Calculated density and mean nearest-neighbour distance for crystals of space group F-43m that contain bismuth

What you see in the table are the density and mean nearest-neighbour distance of 12 crystals of space group F-43m that contain bismuth, calculated with PBEsol using VASP 6.6.1. The mean atomic mass is just the formula's atomic masses averaged, so it is not an output of the calculations.

\begin{tabular}{lrrr}
\hline
crystal & mean atomic mass (u) & density (g/cm³) & mean nearest-neighbour distance (Å) \\
\hline
Au4PbBi & 200.7 & 15.91 & 2.9719 \\
AlInBi2 & 139.9 & 6.66 & 2.7985 \\
NaPtRhBi & 132.5 & 12.46 & 2.8412 \\
LiPtRhBi & 128.5 & 13.13 & 2.7638 \\
CuAgPdBi & 121.7 & 11.56 & 2.8318 \\
LiPdRhBi & 106.3 & 11.03 & 2.7501 \\
Li2AuBi & 105.0 & 9.32 & 2.8965 \\
InCu4Bi & 96.3 & 10.19 & 2.6921 \\
LiNiRhBi & 94.4 & 10.56 & 2.6817 \\
KLaSnBiO6 & 60.2 & 6.83 & 2.2297 \\
CaTaBiO6 & 58.4 & 6.75 & 2.0664 \\
CaAlPbBiO6 & 57.9 & 7.75 & 2.0921 \\
\hline
\end{tabular}

Of all the crystals here, Au4PbBi has the largest mean nearest-neighbour distance, at 2.9719 Å, and CaTaBiO6 has the smallest, at 2.0664 Å. The mean atomic mass and the mean nearest-neighbour distance mostly go up together here. Where the mean atomic mass is higher, the mean nearest-neighbour distance is usually larger too. Not every pair fits. For AlInBi2 the mean atomic mass is 139.9 u and for Li2AuBi it is 105.0 u, so AlInBi2 is ahead there. Its mean nearest-neighbour distance, however, is smaller: 2.7985 Å for AlInBi2, 2.8965 Å for Li2AuBi.